### Calculated band gap, birefringence and minimum optical phonon frequency of crystals that contain silicon

The following table gives calculated values of band gap, birefringence and minimum optical phonon frequency for 9 crystals that contain silicon. The calculations were carried out in the unnamed code at the r2SCAN level. The mean atomic mass in the table is not a result of the calculations but follows directly from the chemical formula.

| crystal | band gap (eV) | mean atomic mass (u) | birefringence, extraordinary less ordinary index | min. optical phonon at Γ (cm⁻¹) |
|---|---|---|---|---|
| Mg2SiGeN4 (I-4) | 4.0 | 25.7 | 0.0731 | 275 |
| GeSiC2 (P3m1) | 2.6 | 31.2 | 0.0787 | 214 |
| Si2GeN4 (I-42d) | 3.9 | 26.4 | 0.0023 | 212 |
| Ca2SiGeN4 (I-4) | 4.3 | 29.6 | -0.0521 | 147 |
| SnSiO4 (I-4) | 4.0 | 35.1 | 0.0127 | 121 |
| Cd2SiGeO6 (R3) | 2.7 | 42.2 | 0.0484 | 118 |
| Sr2HfSiO6 (Fm-3m) | 4.9 | 47.8 | 0.0000 | 98 |
| In2SiF6 (Fm-3m) | 4.1 | 41.3 | 0.0000 | 33 |
| CaSiF6 (Fm-3m) | 8.3 | 22.8 | 0.0000 | -34 |

The calculated birefringence reaches its largest value for GeSiC2, namely 0.0787, and its smallest for Ca2SiGeN4, namely -0.0521. On the whole, the band gap is smaller where the birefringence is higher, even if not every pair of crystals follows this pattern. One pair that departs from this trend is CaSiF6 and Ca2SiGeN4. Although the birefringence of CaSiF6 is higher (0.0000 compared with -0.0521), its band gap of 8.3 eV is larger than the 4.3 eV found for Ca2SiGeN4.

Negative numbers in the following table of phonon frequencies represent imaginary frequencies. Their presence means that the structure is not stable in the form considered here.